Here we look at 13 crystals of four elements. The table shows their net spin moments per atom. We calculated these values with r2SCAN, using VASP. The crystal structures were relaxed before these calculations. This was done with another method, PBE+U. The mean atomic mass is not a calculated result. It follows directly from the chemical formula.

```
crystal	structure	net moment per atom (μB)	mean atomic mass (u)
Li3Fe4CoO8	P-1	0.23	27
KCoSiO4	Cc	0.00	27
Mg4MnNi3O8	R-3m	0.69	29
Mg2ZnFe9O16	C222	0.15	31
CaCr2Ge2O8	P-3c1	0.00	32
BaMn2P2O8	P-3	0.00	34
V3NiAg2O8	R-3m	0.36	40
Mn3Sb4O6F6	I-43m	0.26	45
KCo4BiO7	Cmc2_1	0.00	46
Na3TlCoO3	Cc	0.38	48
Mn3GeSn3O8	P1	0.00	48
FeNi2Ag3O6	C2/m	0.58	49
HfVPb2O6	P4mm	0.00	74
```

Sorting the crystals by mean atomic mass does not sort them by net spin moment per atom. No clear link between the two appears here.